The table below lists the calculated minimum optical phonon frequency and volume per atom of 19 crystals of space group P4/mmm. All values were obtained with CHGNet 0.3.0 in the chgnet package.

| crystal | min. optical phonon at Γ (cm⁻¹) | volume per atom (Å³) |
|---|---|---|
| KZr2FeO6 | −388.7 | 13.833 |
| BaSrHf2O6 | 53.3 | 14.550 |
| Ca2NbVO6 | −159.6 | 12.705 |
| La2LuAlO6 | −216.2 | 13.107 |
| PdPt | 82.7 | 15.553 |
| MnGa | 112.9 | 13.572 |
| KScSn2O6 | −179.7 | 13.226 |
| FeNi | 128.8 | 11.190 |
| BaSrTi2O6 | −190.2 | 12.703 |
| Ca2HfGeO6 | −185.9 | 12.431 |
| MnFeBi2O6 | −241.6 | 12.102 |
| BaCaNb2O6 | −101.7 | 13.891 |
| LaYV2O6 | −208.4 | 12.080 |
| Sr3HfMn2O9 | −126.7 | 12.704 |
| LuPb2AsO6 | −313.4 | 13.732 |
| BaSrZr2O6 | −97.4 | 15.096 |
| CsGaRu2O6 | −66.1 | 13.457 |
| CsGaTc2O6 | −79.3 | 13.601 |
| Al2NiPt | 86.1 | 13.388 |

- Among these crystals, FeNi has the highest minimum optical phonon frequency (128.8 cm⁻¹), while KZr2FeO6 has the lowest (−388.7 cm⁻¹).
- For these crystals, knowing the minimum optical phonon frequency says little about the volume per atom.
- Each step down the group in the series BaSrTi2O6 −190.2 cm⁻¹, BaSrZr2O6 −97.4 cm⁻¹, BaSrHf2O6 53.3 cm⁻¹ brings a higher value of the minimum optical phonon frequency.

Negative entries in the phonon table are how imaginary frequencies are listed. Any such entry means that the structure, as given, is not stable. Whether each of these crystals can be made is not answered by calculations of this type, and some exist only on paper.